# Formation energy, minimum optical phonon frequency and volume per atom across crystals of four elements

In this section we look at 9 crystals of four elements, whose formation energy, minimum optical phonon frequency and volume per atom were calculated with SevenNet-0+D3(BJ) in SevenNet and are given in the table below. We should add that the mean atomic mass does not come from the calculations, since it is fixed by the chemical formula alone.

| crystal | mean atomic mass (u) | formation energy (eV/atom) | min. optical phonon at Γ (cm⁻¹) | volume per atom (Å³) |
|---|---|---|---|---|
| LaAl2SbO6 (R32) | 41 | -2.768 | -182.91 | 10.7 |
| Ga4SiSnO10 (Amm2) | 37 | -1.993 | 78.37 | 11.2 |
| YAl2GaN4 (P-42m) | 34 | -1.136 | 164.03 | 12.6 |
| Ba2NbAlO6 (Fm-3m) | 49 | -3.011 | 127.47 | 12.9 |
| TiSiCO6 (P2) | 20 | -2.244 | -114.06 | 13.5 |
| ZrTiPb2O6 (P4/mmm) | 65 | -2.409 | -211.99 | 13.6 |
| Ga3InSe2S2 (Pm) | 68 | -0.619 | 35.70 | 24.6 |
| ZnIn2Se2S2 (Cmm2) | 74 | -0.649 | 53.38 | 25.3 |
| LiAgAu2I8 (P-1) | 127 | -0.580 | -62.61 | 32.0 |

In the table, LiAgAu2I8 has the highest formation energy and Ba2NbAlO6 the lowest, with values of -0.580 eV/atom and -3.011 eV/atom respectively. We can see a general tendency here: where the formation energy is higher, the volume per atom is mostly larger as well. YAl2GaN4 is one case that doesn't fit. Its formation energy of -1.136 eV/atom is higher than the -2.409 eV/atom of ZrTiPb2O6. Its volume per atom of 12.6 Å³ is smaller than the 13.6 Å³ of ZrTiPb2O6.

In the table of phonon frequencies, a negative entry should be read as an imaginary frequency, and an imaginary frequency tells us that the structure is not stable in this form.